Effective electron mass, mean nearest-neighbour distance and minimum direct gap of crystals that contain aluminium

For 6 crystals that contain aluminium I computed the effective electron mass, mean nearest-neighbour distance and minimum direct gap with PBEsol in VASP, and the results are collected in the table below. The mean atomic mass in the table is not a calculated result but follows directly from the formula.

| crystal | mean atomic mass (u) | electron mass (mₑ) | mean nearest-neighbour distance (Å) | minimum direct gap (eV) |
|---|---|---|---|---|
| Al3GaSe6 (Cm) | 62 | 0.17 | 2.4363 | 1.2 |
| Lu2YAlO6 (I4/m) | 56 | 0.35 | 1.9834 | 3.0 |
| MgAlGaO4 (Imma) | 26 | 0.32 | 1.9409 | 3.9 |
| AlInO3 (R3c) | 38 | 0.28 | 1.9349 | 2.4 |
| RbAlSiO4 (P6_3) | 29 | 0.46 | 1.8487 | 4.6 |
| Al2Ga3N5 (Imm2) | 33 | 0.22 | 1.9077 | 2.6 |

On the whole, a larger effective electron mass goes along with a larger minimum direct gap in this set. This does not hold for Lu2YAlO6 and MgAlGaO4: the effective electron mass of Lu2YAlO6 is larger (0.35 mₑ compared with 0.32 mₑ), but its minimum direct gap is smaller, 3.0 eV against 3.9 eV. RbAlSiO4 has the largest effective electron mass in the table at 0.46 mₑ, while Al3GaSe6 has the smallest at 0.17 mₑ.